Calculated values of surface energy and mean nearest-neighbour distance are given for 12 films that contain molybdenum. All calculations were carried out in UPET at the PET-OMat-S level.

| crystal | crystal structure | film | surface energy (J/m²) | mean nearest-neighbour distance (Å) |
|---|---|---|---|---|
| ZrMoN2(11-20) | P-6m2 | 8.9 Å | 1.11 | 2.121 |
| CrWMo2N4(11-20) | P-3m1 | 7.0 Å | 2.04 | 2.045 |
| MoN(11-20) | P6_3/mmc | 7.2 Å | 2.08 | 2.095 |
| MoSi2(001) | I4/mmm | 7.9 Å | 2.11 | 2.540 |
| TaMo3N4(010) | C2/m | 7.2 Å | 2.22 | 2.105 |
| WMo3N4(11-20) | P-6m2 | 4.3 Å | 2.23 | 2.064 |
| Nb2Mo3(100) | C2/m | 12.9 Å | 2.53 | 2.649 |
| AlMoB(001) | Cmcm | 6.2 Å | 2.65 | 2.142 |
| Ta6Mo(001) | C2/m | 14.5 Å | 2.69 | 2.768 |
| CoMoSi(001) | Pnma | 10.4 Å | 2.88 | 2.354 |
| WMo3(110) | P4/mmm | 6.7 Å | 2.93 | 2.670 |
| TiMo5(100) | P2/m | 8.2 Å | 3.09 | 2.587 |

The smallest mean nearest-neighbour distance was calculated for CrWMo2N4(11-20), 2.045 Å, whereas Ta6Mo(001) reaches the largest mean nearest-neighbour distance in the set, 2.768 Å. When the crystals are compared in pairs, the one with the higher surface energy usually also has the larger mean nearest-neighbour distance. This does not hold for WMo3N4(11-20) compared with ZrMoN2(11-20). With a higher surface energy, 2.23 J/m² versus 1.11 J/m², WMo3N4(11-20) nonetheless has a smaller mean nearest-neighbour distance, 2.064 Å versus 2.121 Å.